### Maximum atomic spin moments for a set of crystals that contain tin

Using PBEsol in GPAW, I worked out the maximum atomic spin moments for 17 crystals that contain tin, and these calculated values make up the table below. Prior to the calculations reported here, each structure was relaxed with PBE. The mean atomic mass is fixed by the formula, so it is not one of the calculated results.

```
crystal        structure  mean atomic mass (u)  max. spin moment of an atom (μB)
MnCoSn2O6             R3                 44.73                              4.27
MnCu2SnSe2S2     P-42_1m                 65.35                              4.04
Mn2GaAg4Sn          R-3m                 91.22                              3.81
FeCu2SnSe4          Fmm2                 77.19                              3.05
Mn2CoSn            F-43m                 71.88                              2.97
Mn2CoCuGeSn        P-6m2                 70.62                              2.93
Fe3Sn              Fm-3m                 71.56                              2.59
VSiSnC              P3m1                 52.44                              2.21
YMn6Ge4Sn2         P-6m2                 72.81                              2.11
YMn6Si2Ge2Sn2     P6/mmm                 65.95                              2.03
CoCu2SnSe4            C2                 77.58                              2.01
FeSn2             I4/mcm                 97.75                              1.81
VSi4SnC4            P3m1                 33.00                              1.62
Mn2FeSnC          P4/mmm                 59.29                              1.26
Ba2RuSnO6           C2/m                 59.04                              1.24
FeRe2SnC          P4/mmm                111.80                              1.21
Co3Ag3Au2Sn4        P2/m                114.10                              0.90
```

The maximum atomic spin moment is largest for MnCoSn2O6, at 4.27 μB, and smallest for Co3Ag3Au2Sn4, at 0.90 μB. No clear trend links the mean atomic mass to the maximum atomic spin moment in this set of results. The mean maximum atomic spin moment is 2.93 μB for the 8 crystals that contain manganese and 1.85 μB for all the others.